## Point defects in crystals that contain platinum: calculated density of states near the Fermi level and distance to the site's neighbours

Here I report calculated density of states near the Fermi level and distance to the site's neighbours for 11 point defects in crystals that contain platinum. All values come from PBEsol calculations carried out in the unnamed plane-wave code.

| crystal | crystal structure | defect | DOS within 0.4 eV of the Fermi level (states/eV per atom) | mean distance to neighbours (Å) |
|---|---|---|---|---|
| Pt2Ge | P31m | Bi-doped, cell of 54 atoms | 0.21 | 2.7572 |
| Al3NiCuPt | R3m | Zn-doped, cell of 24 atoms | 0.51 | 2.6859 |
| In2Pt | antifluorite | Sn-doped, cell of 24 atoms | 0.37 | 2.9645 |
| Ni2Pt2Si3Ge | Pm | 12.5% Pd | 0.26 | 2.6337 |
| PdPtSi2 | Pmc2_1 | Cu-doped, cell of 32 atoms | 0.27 | 2.6157 |
| Fe3Ni5PdPt3 | Pmmm | 10% Cu | 0.96 | 2.5588 |
| NiPtGe | Pmmn | 12.5% Cu | 0.45 | 2.6571 |
| SrGa2NiPt | P4/nmm | Cu-doped, cell of 30 atoms | 0.51 | 2.4415 |
| Pt2Si | I4/mmm | 6.25% Zn | 0.32 | 2.6883 |
| MnPt3 | Cu3Au type | Sb-doped, cell of 32 atoms | 0.65 | 2.7814 |
| BaPtSi3 | I4mm | Ir-doped, cell of 25 atoms | 0.32 | 2.4071 |

I find no clear relation between the distance to the site's neighbours and the density of states near the Fermi level in this set. Of all entries, Sn-doped In2Pt has the largest distance to the site's neighbours (2.9645 Å) and Ir-doped BaPtSi3 the smallest (2.4071 Å).